### Mean nearest-neighbour distance and surface energy of films with (010) faces: calculated values

The following table gives calculated values of the mean nearest-neighbour distance and surface energy for 12 films with (010) faces. All calculations were carried out with PET-OMat-S in UPET 0.3.1.

\begin{tabular}{lrrrr}
\hline
crystal & crystal structure & film & mean nearest-neighbour distance (Å) & surface energy (J/m²) \\
\hline
WMo2C3(010) & Cm & 5.8 Å & 2.08 & 3.5 \\
TlBS3(010) & P2\_1/c & 17.6 Å & 2.18 & 0.0 \\
CoAuSi2(010) & Pmc2\_1 & 12.0 Å & 2.34 & 1.2 \\
GaNi2As(010) & Pmc2\_1 & 17.0 Å & 2.34 & 1.3 \\
AlGaInP3(010) & Cm & 4.0 Å & 2.35 & 0.6 \\
Ta2Mo2AsP3(010) & Cm & 5.0 Å & 2.44 & 2.3 \\
AlNiCu(010) & Imm2 & 6.6 Å & 2.45 & 1.9 \\
CrMo(010) & Cmmm & 10.7 Å & 2.54 & 2.7 \\
ZnPd2(010) & Pnma & 4.2 Å & 2.59 & 1.3 \\
NbMo(010) & Cmmm & 4.5 Å & 2.66 & 2.4 \\
Sr3As4(010) & Fdd2 & 4.4 Å & 2.78 & 0.5 \\
Ba2AlSb(010) & Amm2 & 7.9 Å & 3.18 & 0.5 \\
\hline
\end{tabular}

The values of the surface energy were scattered without a clear pattern when set against the mean nearest-neighbour distance.